Table of outward shift of the neighbours, maximum shift of a host atom and defect formation energy, point defects in crystals that contain lanthanum

Scope: 17 point defects in crystals that contain lanthanum. Quantities: outward shift of the neighbours, maximum shift of a host atom and defect formation energy. All were calculated with SevenNet-0 in SevenNet.

```
crystal     crystal structure                                                                defect  mean outward shift of neighbours (Å)  max. shift of a host atom (Å)  defect formation energy (eV)
La2TiMoN4               P-6m2                                   Ti-on-Mo antisite, cell of 32 atoms                                   0.0                           0.07                         -2.18
KLaTe2                   R-3m                                    La-on-K antisite, cell of 28 atoms                                  -0.2                           0.23                         -0.68
La2MgIn9                P-3m1     Mg-on-In antisite (next to 8 In, 3 La and 1 Mg), cell of 36 atoms                                   0.0                           0.10                          0.23
LaPd5                  P6/mmm                            Pd vacancy (8-fold site), cell of 35 atoms                                  -0.1                           0.20                          0.37
LaYTe6                      –           Te vacancy (next to 2 La and 4 Te), sheet, cell of 31 atoms                                   0.0                           0.05                          0.46
LaZnPO                   Pmmn  P vacancy, +0.5% biaxial strain in the (100) plane, cell of 31 atoms                                  -0.3                           0.27                          2.00
LaIn3              Cu3Au type                                   In-on-La antisite, cell of 32 atoms                                   0.0                           0.03                          2.60
La2O3                   P-3m1  La vacancy, +2% biaxial strain in the (0001) plane, cell of 29 atoms                                   0.4                           0.92                          2.73
La2C2IBr                    –                     La vacancy (5-fold site), sheet, cell of 23 atoms                                   0.3                           0.52                          3.13
RbLaS2                   R-3m   S vacancy, −2% biaxial strain in the (0001) plane, cell of 27 atoms                                   0.2                           0.21                          3.42
SrLa2Se2S2                 Cc                            La vacancy (site 2 of 2), cell of 27 atoms                                   0.2                           0.67                          5.70
LaYNb2O8                   C2                             O vacancy (site 3 of 4), cell of 23 atoms                                   0.2                           0.28                          6.01
BaLaGaO4                 I4mm                                          Ga vacancy, cell of 34 atoms                                   0.2                           0.41                          6.52
LaScO3                   Pnma                             O vacancy (5-fold site), cell of 39 atoms                                   0.1                           0.13                          6.94
LaAlO3                 I4/mcm                             O vacancy (site 1 of 2), cell of 39 atoms                                   0.1                           0.13                          7.09
LaYAl2O6                  R32                             O vacancy (6-fold site), cell of 39 atoms                                   0.1                           0.29                          7.45
La2Ti2O7               Cmc2_1                            La vacancy (7-fold site), cell of 43 atoms                                   0.2                           0.37                         11.90
```

The La vacancy in La2O3 has the largest maximum shift of a host atom in the table, at 0.92 Å. The In-on-La antisite in LaIn3 has the smallest, at 0.03 Å. In most cases, a larger outward shift of the neighbours goes with a larger maximum shift of a host atom.

The Ti-on-Mo antisite in La2TiMoN4 and the P vacancy in LaZnPO do not fit. With 0.0 Å against -0.3 Å, the Ti-on-Mo antisite in La2TiMoN4 has the larger outward shift of the neighbours. Its maximum shift of a host atom, 0.07 Å, is nonetheless smaller than that of the P vacancy in LaZnPO, 0.27 Å. The same kind of exception occurs for the S vacancy in RbLaS2 and the O vacancy in LaYAl2O6. The S vacancy in RbLaS2 has the larger outward shift of the neighbours, 0.2 Å compared with 0.1 Å. Its maximum shift of a host atom, however, is smaller, 0.21 Å compared with 0.29 Å. Each defect is neutral. Its energy counts atoms as exchanged with the pure elements.